Silver-doped crystals that contain titanium: distance to the site's neighbours, substitution energy and change in volume per atom

The table lists the distance to the site's neighbours, substitution energy and change in volume per atom of 14 silver-doped crystals that contain titanium, calculated with PBEsol in the unnamed code.

| crystal | crystal structure | defect | mean distance to neighbours (Å) | substitution energy (eV) | change in volume (%) |
|---|---|---|---|---|---|
| PbTiO3 | P4mm | Ag-doped, cell of 40 atoms | 2.054 | 11.05 | 2.039 |
| Ti2PdPt9 | P4/mmm | Ag-doped, cell of 24 atoms | 2.792 | 0.97 | 0.525 |
| MgTi2O5 | Cmcm | Ag-doped, cell of 48 atoms | 2.227 | 6.81 | 1.492 |
| TiSi2O6 | C2 | Ag-doped, cell of 36 atoms | 1.959 | 12.51 | -1.273 |
| TiAlCu2 | Heusler | Ag-doped, cell of 32 atoms | 2.662 | 0.63 | 1.448 |
| TiPtSi2 | Pm | Ag-doped, cell of 32 atoms | 2.725 | 1.73 | 0.565 |
| TiAu | P4/nmm | Ag-doped, cell of 32 atoms | 2.964 | 0.75 | -0.026 |
| TiReSi | P-62m | Ag-doped, cell of 27 atoms | 2.489 | 1.77 | 0.933 |
| Ti2Pd | I4/mmm | Ag-doped, cell of 27 atoms | 2.741 | 1.44 | 0.785 |
| TiZnO3 | R-3 | Ag-doped, cell of 40 atoms | 2.223 | 3.71 | 1.597 |
| BaTiO3 | Amm2 | Ag-doped, cell of 40 atoms | 2.086 | 10.69 | 0.774 |
| Ti2NiPtSi2 | Pmn2_1 | Ag-doped, cell of 24 atoms | 2.716 | 2.45 | 0.659 |
| ZrTiCu2 | Cm | Ag-doped, cell of 24 atoms | 2.773 | 0.43 | 1.597 |
| Ti | P6/mmm | Ag-doped, cell of 36 atoms | 2.949 | 0.44 | -0.321 |

The substitution energy and the distance to the site's neighbours tend to move in opposite directions: where the substitution energy is higher, the distance to the site's neighbours is usually smaller. Ag-doped TiAu goes against this tendency. Its substitution energy is higher than that of Ag-doped ZrTiCu2 (0.75 eV against 0.43 eV), yet its distance to the site's neighbours is larger (2.964 Å against 2.773 Å). The same happens for Ag-doped Ti2Pd compared with Ag-doped TiAlCu2. With 1.44 eV against 0.63 eV, Ag-doped Ti2Pd has the higher substitution energy of the two, while its distance to the site's neighbours (2.741 Å) is larger than that of Ag-doped TiAlCu2 (2.662 Å). Ag-doped TiSi2O6 has the highest substitution energy, at 12.51 eV. Ag-doped ZrTiCu2 has the lowest, at 0.43 eV.